# Films that contain palladium compared by work function and surface energy

For 11 films that contain palladium, the work function and surface energy given here were calculated with PBE, using SIESTA 5.4.2.

| crystal | crystal structure | film | work function (eV) | surface energy (J/m²) |
|---|---|---|---|---|
| Pd2Rh(100) | C2/m | 13.5 Å | 5.14 | 1.83 |
| PdSe2(110) | Pa-3 | 8.8 Å | 4.79 | 0.59 |
| HfPdSi(001) | Pnma | 7.6 Å | 3.57 | 2.42 |
| InPd2Sb(100) | Pmma | 7.9 Å | 4.31 | 0.56 |
| Al2Pd3(110) | I4/mmm | 4.4 Å | 4.50 | 1.37 |
| PdSi(100) | Pnma | 8.3 Å | 4.74 | 1.55 |
| Ag3Pd(111) | Cu3Au type | 4.7 Å | 4.73 | 1.00 |
| Pd2SiGe(110) | P4/mmm | 8.6 Å | 4.44 | 0.71 |
| Pd3Sn(111) | Cu3Au type | 9.3 Å | 4.61 | 1.21 |
| PdPt3(111) | Cu3Au type | 9.1 Å | 5.55 | 1.64 |
| PdSbS(001) | P2_13 | 6.3 Å | 4.78 | 0.52 |

Within this table, the work function and the surface energy show no clear relation to each other. A similar work function does not imply a similar surface energy: PdSi(100) and PdSbS(001), at 4.74 eV and 4.78 eV, have surface energy values of 1.55 J/m² and 0.52 J/m².